**Band gaps computed for a set of crystals that contain oxygen**

The band gaps of 6 crystals that contain oxygen were computed at the PBE level with Elk. The table below collects the results. All structures used here had been relaxed beforehand with r2SCAN. The mean atomic mass was not a result of the calculations. It followed directly from the formula. Band gaps calculated with PBE are usually smaller than measured ones.

| crystal | band gap (eV) | mean atomic mass (u) |
|---|---|---|
| KTiO3 (P4mm) | 0.0 | 26.99 |
| YScO3 (P3m1) | 3.6 | 36.37 |
| ZrAl2PbO6 (P4/mmm) | 1.8 | 44.84 |
| BaTiO3 (R3m) | 2.3 | 46.64 |
| AlBiO3 (R3m) | 2.6 | 56.79 |
| La2O3 (P-3m1) | 3.8 | 65.16 |

As a tendency, the mean atomic mass was higher for crystals with a larger band gap. YScO3 was an exception when compared with BaTiO3. Its band gap was larger, 3.6 eV against 2.3 eV, and yet its mean atomic mass was lower, 36.37 u against 46.64 u. Of all entries, the band gap of La2O3 was largest (3.8 eV), and that of KTiO3 was smallest (0.0 eV).